For 8 crystals that contain copper we calculated the longitudinal speed of sound, density, mean nearest-neighbour distance and transverse speed of sound with MACE-MPA-0, using MACE. The results are collected in the table below.

```
crystal     structure  longitudinal speed of sound (km/s)  density (g/cm³)  mean nearest-neighbour distance (Å)  transverse speed of sound (km/s)
AlFe2Cu          Pmmm                               5.640             6.89                                 2.51                             2.889
Al6Ni5Cu         Cmmm                               6.507             5.92                                 2.49                             3.301
LiYCu4          F-43m                               4.290             6.21                                 2.67                             2.231
CuBiTe2          Pnma                               2.767             7.17                                 2.69                             1.343
CoCu3            Cmcm                               4.876             8.81                                 2.47                             2.481
ZnCuO2            R3m                               5.216             5.53                                 1.98                             2.044
BaSr3Cu4O8         Cm                               5.029             5.28                                 2.07                             2.676
Ni2CuIr        I4/mmm                               5.201            12.72                                 2.56                             2.711
```

Of the crystals listed, Al6Ni5Cu has the highest transverse speed of sound (3.301 km/s) and CuBiTe2 has the lowest transverse speed of sound (1.343 km/s). Sorting by longitudinal speed of sound and by transverse speed of sound gives broadly similar orders, since crystals with a higher longitudinal speed of sound tend to have a higher transverse speed of sound. A counterexample: ZnCuO2 (longitudinal speed of sound 5.216 km/s, transverse speed of sound 2.044 km/s) and CoCu3 (longitudinal speed of sound 4.876 km/s, transverse speed of sound 2.481 km/s). The longitudinal speed of sound of ZnCuO2 is higher, yet its transverse speed of sound is lower.